**Calculated maximum gap near the Fermi level and substitution energy for point defects in crystals that contain oxygen**

Table of maximum gap near the Fermi level and substitution energy, calculated with LDA in Quantum ESPRESSO, covering 8 point defects in crystals that contain oxygen.

```
crystal  crystal structure                      defect  max. gap near the Fermi level (eV)  substitution energy (eV)
SnSiO4                Cmmm  In-doped, cell of 24 atoms                                 2.5                     2.010
ZnAl2O4             spinel  Li-doped, cell of 28 atoms                                 4.7                     1.180
MgGa2O4             spinel  Bi-doped, cell of 28 atoms                                 2.2                     7.137
ScIn3O6                 R3  Cd-doped, cell of 40 atoms                                 2.1                     3.222
WMoO6                 P4mm  Ta-doped, cell of 32 atoms                                 0.5                    -0.511
GaIn3O6                 R3  Hg-doped, cell of 40 atoms                                 0.6                     5.679
Rb3TaO8              I-42m   N-doped, cell of 24 atoms                                 1.8                     2.921
Ba3W2O9               R-3c  Pb-doped, cell of 28 atoms                                 3.3                     4.727
```

In this table the maximum gap near the Fermi level and the substitution energy show no clear relation. The highest substitution energy in the table is that of Bi-doped MgGa2O4 (7.137 eV), the lowest that of Ta-doped WMoO6 (-0.511 eV).

Defects are neutral. Energies refer to atoms exchanged with the pure elements.